For 12 germanium-doped crystals, the maximum gap near the Fermi level, substitution energy and change in volume per atom given below were obtained from PBE calculations performed with VASP 6.6.1.

\begin{tabular}{lrrrrr}
\hline
crystal & crystal structure & defect & max. gap near the Fermi level (eV) & substitution energy (eV) & change in volume (\%) \\
\hline
Ba2SnO4 & I4/mmm & Ge-doped, cell of 35 atoms & 2.3 & 0.29 & -1.99 \\
ScInN2 & P-3m1 & Ge-doped, cell of 36 atoms & 0.7 & 0.61 & -1.37 \\
RuSi & P2\_13 & Ge-doped, cell of 32 atoms & 0.2 & 0.85 & 0.65 \\
Nb3Ga3N8 & Pm & Ge-doped, cell of 28 atoms & 1.7 & 0.95 & -0.15 \\
Sc3GaN4 & R-3m & Ge-doped, cell of 32 atoms & 0.4 & 0.98 & -0.47 \\
AlGaSbAs & R3m & Ge-doped, +2\% biaxial strain in the (0001) plane, cell of 28 atoms & 0.3 & 1.15 & 0.55 \\
Ga6AsN5 & P31m & Ge-doped, cell of 36 atoms & 0.6 & 1.79 & 0.96 \\
Al2AsP & R3m & Ge-doped, cell of 28 atoms & 1.1 & 1.97 & 0.33 \\
SiO2 & I-4 & Ge-doped, cell of 36 atoms & 5.2 & 3.72 & 0.14 \\
AlBN2 & P3m1 & Ge-doped, cell of 36 atoms & 3.3 & 5.12 & 1.04 \\
AlBO3 & R-3c & Ge-doped, cell of 40 atoms & 3.3 & 5.85 & 3.59 \\
TaNO & P2\_1/c & Ge-doped, cell of 24 atoms & 0.5 & 7.22 & 7.03 \\
\hline
\end{tabular}

There is a tendency for the substitution energy to increase along with the change in volume per atom: crystals with a larger change in volume per atom mostly have a higher substitution energy. Not all crystals follow this pattern. The change in volume per atom is larger for Ge-doped RuSi (0.65 %) than for Ge-doped SiO2 (0.14 %), whereas the substitution energy of Ge-doped RuSi (0.85 eV) is lower than that of Ge-doped SiO2 (3.72 eV). The largest change in volume per atom in the table is that of Ge-doped TaNO, at 7.03 %, whereas Ge-doped Ba2SnO4, at −1.99 %, has the smallest. Each defect is taken to be neutral, and the energies refer to atoms added or removed by exchange with the pure elements.